# Formation energy, mean nearest-neighbour distance and density for a set of crystals that contain barium

The formation energy, mean nearest-neighbour distance and density shown below were computed for 11 crystals that contain barium using r2SCAN in the unnamed code. The mean atomic mass is not a result of the calculations but follows directly from the chemical formula.

| crystal | structure | formation energy (eV/atom) | mean nearest-neighbour distance (Å) | density (g/cm³) | mean atomic mass (u) |
|---|---|---|---|---|---|
| BaGe2PbO6 | P4/mmm | −1.889 | 2.091 | 8.3 | 58.58 |
| BaPb2 | Pnma | −0.629 | 3.280 | 7.9 | 183.91 |
| BaMg2Hg3O6 | C2/m | −1.659 | 2.060 | 7.6 | 73.64 |
| Ba3Ti2TaO9 | P4/mmm | −3.357 | 2.153 | 7.0 | 55.51 |
| Ba2ZrTiO6 | Pmm2 | −3.497 | 2.141 | 6.0 | 50.97 |
| Ba4CdHgSn2 | R-3m | −0.688 | 3.652 | 6.0 | 137.47 |
| BaSrTiNbO6 | Pmmm | −3.280 | 2.168 | 5.9 | 46.17 |
| BaSrZr2O6 | Pmm2 | −3.573 | 2.237 | 5.7 | 50.34 |
| BaTi2SnO7 | Imma | −2.764 | 2.021 | 5.6 | 42.16 |
| Ba4Mg2In2SiGe3 | Fmm2 | −0.538 | 2.977 | 4.7 | 89.46 |
| Ba10Al10InPb | Pmm2 | −0.398 | 3.186 | 4.5 | 89.32 |

Knowing the mean atomic mass of a crystal in this set says little about its density. In terms of density, the table spans from Ba10Al10InPb, at 4.5 g/cm³, up to BaGe2PbO6, at 8.3 g/cm³. The calculations leave open whether all of these crystals can be made. Several exist, so far, only on paper.